This section reports the bulk modulus, mean nearest-neighbour distance and Debye temperature of 8 crystals that contain sulfur. The values were computed at the CHGNet 0.3.0+D3(BJ) level using the chgnet package.

| crystal | structure | bulk modulus (GPa) | mean nearest-neighbour distance (Å) | elastic Debye temperature (K) |
|---|---|---|---|---|
| Zn2SeS | R3m | 84.8 | 2.36 | 215 |
| MgZnSeS | P3m1 | 56.5 | 2.38 | 199 |
| ZnCdSeS | P3m1 | 59.7 | 2.41 | 196 |
| Mg2SeS | R3m | 44.0 | 2.46 | 157 |
| CdS | zinc blende | 59.8 | 2.54 | 234 |
| Hg2SeS | R3m | 52.8 | 2.59 | 122 |
| Cd4TeS3 | P-43m | 51.5 | 2.59 | 137 |
| Cd4Te3S | P-43m | 51.7 | 2.66 | 54 |

The Debye temperature ranges from 54 K for Cd4Te3S to 234 K for CdS. Crystals with a higher Debye temperature tend to have a smaller mean nearest-neighbour distance.

The tendency does not hold for CdS and MgZnSeS: CdS has the higher Debye temperature, 234 K against 199 K, but a larger mean nearest-neighbour distance, 2.54 Å against 2.38 Å. The mean Debye temperature is 203 K for the 3 crystals that contain zinc. It is 141 K for all other crystals in the table.